What follows are the calculated density of states near the Fermi level and net spin moment per atom of 9 crystals of space group R-3m. The method was WC, and the program was FLEUR. A separate method, PBEsol, was used to relax the structures first. The mean atomic mass is not a computed result. It follows directly from each formula.

| crystal | DOS within 0.2 eV of the Fermi level (states/eV per atom) | net moment per atom (μB) | mean atomic mass (u) |
|---|---|---|---|
| Al3Co | 0.504 | 0.12 | 34.97 |
| CoNi | 1.072 | 1.13 | 58.81 |
| TaCrC2 | 0.551 | 0.39 | 64.24 |
| Ni4Rh | 1.632 | 0.66 | 67.54 |
| Co4Rh | 1.275 | 1.43 | 67.73 |
| Li3Nd2Ag | 4.719 | 1.51 | 69.53 |
| CoPd | 1.102 | 1.09 | 82.68 |
| CoNiW2Si2 | 0.504 | 0.23 | 90.25 |
| CoNiPt4Ru2 | 1.435 | 0.48 | 137.51 |

Li3Nd2Ag has the largest net spin moment per atom in the table. The smallest belongs to Al3Co. As a rule, the net spin moment per atom is larger where the density of states near the Fermi level is higher. CoNiPt4Ru2 and CoNi go against this tendency. CoNiPt4Ru2 has the higher density of states near the Fermi level, 1.435 states/eV per atom against 1.072 states/eV per atom. Yet its net spin moment per atom is smaller, 0.48 μB against 1.13 μB.